Table of mean nearest-neighbour distance and density of states near the Fermi level for films with (001) faces

Listed below are 19 films with (001) faces with their mean nearest-neighbour distance and density of states near the Fermi level. All values were calculated with PBEsol in CP2K 2026.2.

```
crystal,crystal structure,film,mean nearest-neighbour distance (Å),DOS within 0.2 eV of the Fermi level (states/eV per atom)
SnSb(001),rock salt,15.2 Å,3.010,0.5
InAg2(001),–,"7 Å, Ag at the surface",2.854,0.3
Au3Sn8Sb4(001),–,"10 Å, Sb at the surface",2.803,0.4
AuSn4(001),–,"10 Å, Sn at the surface",2.796,0.4
TiGe2(001),Fddd,4.4 Å,2.601,0.7
TaSi2(001),Fddd,6.5 Å,2.593,0.9
TiTaSi(001),–,"7 Å, Ta at the surface",2.582,1.1
Ni3Sn2Sb2(001),C2/m,10.2 Å,2.571,0.5
TiMoSi(001),–,"7 Å, Mo at the surface",2.556,0.7
TiAlSi(001),–,"7 Å, Al at the surface",2.542,0.8
AlAs(001),rock salt,5.2 Å,2.538,0.5
TaNi2(001),I4/mmm,7.8 Å,2.535,0.9
Al4NiCu(001),–,"13 Å, Ni at the surface",2.529,0.4
PdGe(001),Pnma,9.5 Å,2.505,0.5
RhSi(001),P2_1/c,7.7 Å,2.402,0.4
NiGe(001),Pnma,11.5 Å,2.350,0.5
CoWP(001),Pnma,6.7 Å,2.238,0.7
HfN(001),rock salt,6.7 Å,2.184,0.3
NiB(001),Cmcm,10.4 Å,1.931,0.3
```

The largest mean nearest-neighbour distance in the table is found for SnSb(001) (3.010 Å), and the smallest for NiB(001) (1.931 Å). Within this table, the mean nearest-neighbour distance gives no clear indication of the density of states near the Fermi level. Although their mean nearest-neighbour distances are nearly the same, 2.535 Å for TaNi2(001) and 2.505 Å for PdGe(001), the two differ clearly in density of states near the Fermi level: 0.9 states/eV per atom for TaNi2(001), 0.5 states/eV per atom for PdGe(001).